# Crystals of three elements: calculated formation energy and volume per atom

This table collects our PBE results for the formation energy and volume per atom of 14 crystals of three elements. We run all calculations in VASP 6.6.1.

```
crystal                     formation energy (eV/atom)  volume per atom (Å³)
Pr2Mn2In (Cmce)                                  0.076                  24.8
LiAlO2 (Cmmm)                                   -2.689                  10.7
ErFeSn (P-62m)                                  -0.290                  20.2
NdNiGe (Pnma)                                   -0.701                  19.2
MgB2C2 (P-3m1)                                  -0.014                   7.5
WMo6C7 (Cm)                                     -0.191                  10.4
ZnPb3Te4 (R-3m)                                 -0.321                  32.3
NiAgP (Pnma)                                    -0.135                  14.1
RuGeS (Pmn2_1)                                  -0.414                  16.2
HoMn16Co12 (I-43m)                               0.097                  11.4
Li2Dy3Ni2 (Pbcm)                                -0.153                  20.3
ScAlN2 (Pmn2_1)                                 -1.489                  12.2
CoPd3Bi4 (Cmc2_1)                               -0.123                  21.3
CsSnBr3 (cubic perovskite)                      -1.329                  40.9
```

The formation energy is highest for HoMn16Co12, at 0.097 eV/atom, and lowest for LiAlO2, at -2.689 eV/atom. No clear tendency connects formation energy and volume per atom in the table. PBE typically overestimates volumes a little, so the densities it gives are slightly low.